### Computed band gap and energy above the bulk for sheets that contain molybdenum

I computed the band gap and energy above the bulk for 11 sheets that contain molybdenum with PBE+D3(BJ), using VASP 6.6.1, and collect the results in the following table.

```
crystal             form  band gap (eV)  energy above the bulk (J/m²)
TiMo3Te8        2 layers           0.00                         0.700
TiWMo2Te8   single layer           0.00                         0.700
ReW2MoS8        2 layers           0.00                         0.612
ReMoS4      single layer           0.00                         0.577
W4MoS10         2 layers           1.33                         0.573
NbReMo2S8       2 layers           0.73                         0.560
Mo5Te3Se7   single layer           1.42                         0.558
W2Mo2TeSe7  single layer           1.47                         0.557
W2MoTeS5    single layer           1.74                         0.543
ZrMoS4          2 layers           0.00                         0.527
Ta2Mo2O11   single layer           2.74                         0.473
```

In most cases, the crystal with the higher energy above the bulk has the smaller band gap. Not every pair follows this. For W4MoS10 the energy above the bulk is 0.573 J/m² and for ZrMoS4 it is 0.527 J/m², so W4MoS10 has the higher energy above the bulk, yet the band gap of W4MoS10, 1.33 eV, is larger than that of ZrMoS4, 0.00 eV. I average the band gap separately: 0.24 eV for the 3 crystals that contain rhenium, and 1.09 eV for the rest.